What the table holds is the longitudinal speed of sound, Young's modulus, Debye temperature and maximum zone-centre phonon frequency without LO shift of 13 crystals that contain potassium, and every value comes from a PBE calculation run in the unnamed plane-wave code.

```json
[
  {"crystal": "KTlSnF6 (P3m1)", "longitudinal speed of sound (km/s)": 2.48, "Young's modulus (GPa)": 17.01, "elastic Debye temperature (K)": 143.8, "max. phonon at Γ, no LO shift (cm⁻¹)": 522},
  {"crystal": "KCl (rock salt)", "longitudinal speed of sound (km/s)": 3.87, "Young's modulus (GPa)": 23.28, "elastic Debye temperature (K)": 228.3, "max. phonon at Γ, no LO shift (cm⁻¹)": 125},
  {"crystal": "K2Li2GeSe4 (Fddd)", "longitudinal speed of sound (km/s)": 3.35, "Young's modulus (GPa)": 25.62, "elastic Debye temperature (K)": 191.7, "max. phonon at Γ, no LO shift (cm⁻¹)": 393},
  {"crystal": "K2NaAlAs2 (Ibam)", "longitudinal speed of sound (km/s)": 3.86, "Young's modulus (GPa)": 35.40, "elastic Debye temperature (K)": 248.6, "max. phonon at Γ, no LO shift (cm⁻¹)": 314},
  {"crystal": "K2MgMnF6 (C2/m)", "longitudinal speed of sound (km/s)": 5.27, "Young's modulus (GPa)": 67.41, "elastic Debye temperature (K)": 395.3, "max. phonon at Γ, no LO shift (cm⁻¹)": 424},
  {"crystal": "KBa3Ru2O9 (P6_3/mmc)", "longitudinal speed of sound (km/s)": 4.05, "Young's modulus (GPa)": 70.71, "elastic Debye temperature (K)": 300.1, "max. phonon at Γ, no LO shift (cm⁻¹)": 748},
  {"crystal": "KHf2BiO6 (C2/m)", "longitudinal speed of sound (km/s)": 4.49, "Young's modulus (GPa)": 90.48, "elastic Debye temperature (K)": 295.1, "max. phonon at Γ, no LO shift (cm⁻¹)": 745},
  {"crystal": "KHf2AlO6 (Fm-3m)", "longitudinal speed of sound (km/s)": 6.26, "Young's modulus (GPa)": 179.57, "elastic Debye temperature (K)": 462.7, "max. phonon at Γ, no LO shift (cm⁻¹)": 849},
  {"crystal": "KLaSn2O6 (Pmm2)", "longitudinal speed of sound (km/s)": 6.17, "Young's modulus (GPa)": 196.29, "elastic Debye temperature (K)": 493.2, "max. phonon at Γ, no LO shift (cm⁻¹)": 698},
  {"crystal": "KLaZr2O6 (P4/mmm)", "longitudinal speed of sound (km/s)": 7.09, "Young's modulus (GPa)": 210.86, "elastic Debye temperature (K)": 540.0, "max. phonon at Γ, no LO shift (cm⁻¹)": 730},
  {"crystal": "K2TaBiO6 (P4/mmm)", "longitudinal speed of sound (km/s)": 5.95, "Young's modulus (GPa)": 215.05, "elastic Debye temperature (K)": 502.5, "max. phonon at Γ, no LO shift (cm⁻¹)": 654},
  {"crystal": "KScTi2O6 (Fm-3m)", "longitudinal speed of sound (km/s)": 8.84, "Young's modulus (GPa)": 247.06, "elastic Debye temperature (K)": 726.8, "max. phonon at Γ, no LO shift (cm⁻¹)": 860},
  {"crystal": "K2TaSbO6 (P4/mmm)", "longitudinal speed of sound (km/s)": 7.24, "Young's modulus (GPa)": 283.53, "elastic Debye temperature (K)": 613.5, "max. phonon at Γ, no LO shift (cm⁻¹)": 769}
]
```

- Of all the crystals here, KScTi2O6 gives the highest maximum zone-centre phonon frequency without LO shift, 860 cm⁻¹, and KCl the lowest maximum zone-centre phonon frequency without LO shift, 125 cm⁻¹.
- As a rough rule in this table, a higher longitudinal speed of sound goes along with a higher maximum zone-centre phonon frequency without LO shift, with some exceptions.
- Take KCl and KTlSnF6, though. The longitudinal speed of sound of KCl is higher, 3.87 km/s to 2.48 km/s, but its maximum zone-centre phonon frequency without LO shift, at 125 cm⁻¹, is lower than the 522 cm⁻¹ of KTlSnF6.
- Averaging the maximum zone-centre phonon frequency without LO shift over the 8 crystals that contain oxygen gives 757 cm⁻¹. Over the others it gives 356 cm⁻¹.